## Formation energy and mean nearest-neighbour distance for a set of crystals that contain zirconium

Calculations with r2SCAN, carried out in VASP 6.6.1, give the formation energy and mean nearest-neighbour distance of the 16 crystals that contain zirconium listed below.

| crystal | formation energy (eV/atom) | mean nearest-neighbour distance (Å) |
|---|---|---|
| ZrO2 (Pbcn) | -3.762 | 2.05 |
| ZrTiO4 (P2_12_12) | -3.532 | 1.96 |
| Zr3NbO8 (Pmm2) | -3.468 | 2.05 |
| ZrHfTa2O8 (Pm) | -3.225 | 2.07 |
| ZrHfSiSnO8 (I-4m2) | -3.013 | 1.84 |
| Zr2SiSnO8 (I-4m2) | -2.990 | 1.84 |
| ZrTiPb2O6 (Amm2) | -2.659 | 2.04 |
| Zr3HfN4 (P-3m1) | -1.953 | 2.28 |
| ZrTaNb4N6 (Cm) | -1.389 | 2.23 |
| ZrNb5N6 (Cmmm) | -1.297 | 2.19 |
| ZrTe (WC type) | -1.045 | 2.93 |
| Zr10AlGaSb6 (P-31m) | -0.838 | 2.86 |
| ZrTiNb2Si4 (Pm) | -0.737 | 2.52 |
| ZrTi3Ge2 (I4mm) | -0.703 | 2.70 |
| Zr2Al (P6_3/mmc) | -0.404 | 2.87 |
| ZrSi2Ge2C (Cm) | 0.101 | 2.11 |

Where the mean nearest-neighbour distance is larger, the formation energy is mostly higher too. Against this trend, ZrTe has a larger mean nearest-neighbour distance than ZrSi2Ge2C (2.93 Å and 2.11 Å), but a formation energy that is lower, -1.045 eV/atom as opposed to 0.101 eV/atom. In the comparison of ZrO2 with ZrHfSiSnO8, the tendency is broken once more. Here ZrO2 has the larger mean nearest-neighbour distance of the two, at 2.05 Å against 1.84 Å, whereas its formation energy of -3.762 eV/atom is lower than the -3.013 eV/atom of ZrHfSiSnO8.